Computed minimum direct gap and ionisation energy across a set of single layers

Listed here are 11 single layers together with their minimum direct gap and ionisation energy, which were obtained from r2SCAN calculations in the unnamed code. Before these calculations, the structures had been relaxed with rVV10.

```
crystal    minimum direct gap (eV)  ionisation energy (eV)
SnS2                         2.057                    7.16
BN                           5.312                    6.07
Sc2TeSe2                     1.735                    6.04
PdS2                         1.786                    5.81
Ge2BrN                       1.422                    5.71
AlB3P4                       0.787                    5.50
Al2Ge2Se5                    1.230                    5.49
BAs                          1.007                    5.16
FePTe3                       0.414                    5.10
SnSb2Te4                     0.937                    5.03
SnSe                         1.279                    4.58
```

In most cases, a larger minimum direct gap goes together with a higher ionisation energy. Compared with AlB3P4, SnSe has a larger minimum direct gap (1.279 eV vs. 0.787 eV) and still a lower ionisation energy (4.58 eV vs. 5.50 eV), contrary to the trend.